## Change in volume per atom, distance to the site's neighbours and density of states near the Fermi level across point defects in crystals that contain titanium

Below are change in volume per atom, distance to the site's neighbours and density of states near the Fermi level of 7 point defects in crystals that contain titanium. None of the values is measured. They were computed in VASP with PBE.

```
crystal      crystal structure                      defect  change in volume (%)  mean distance to neighbours (Å)  DOS within 0.4 eV of the Fermi level (states/eV per atom)
TiSi2                     Cmcm                      10% Hf                   1.6                           2.7309                                                       0.30
Ti7NbSi8                  Pmmm  Hf-doped, cell of 32 atoms                   1.4                           2.8388                                                       0.62
Ti3Nb3Al2C4              P-3m1                    16.7% Sc                   1.3                           2.2105                                                       0.32
TiTaSi4                   F222                      25% Nb                   0.1                           2.7042                                                       0.29
TiAlCoNi                  P4mm                     12.5% W                  −1.4                           2.7372                                                       0.84
Sr2TiTaO6               P4/mmm                    12.5% Bi                   0.7                           2.8433                                                       0.27
TiWSi2                   P-6m2                    12.5% Ga                   0.7                           2.8281                                                       0.56
```

The change in volume per atom and the density of states near the Fermi level show no clear relation in this table. For density of states near the Fermi level, TiAlCoNi with 12.5% W leads with 0.84 states/eV per atom. Sr2TiTaO6 with 12.5% Bi comes last with 0.27 states/eV per atom.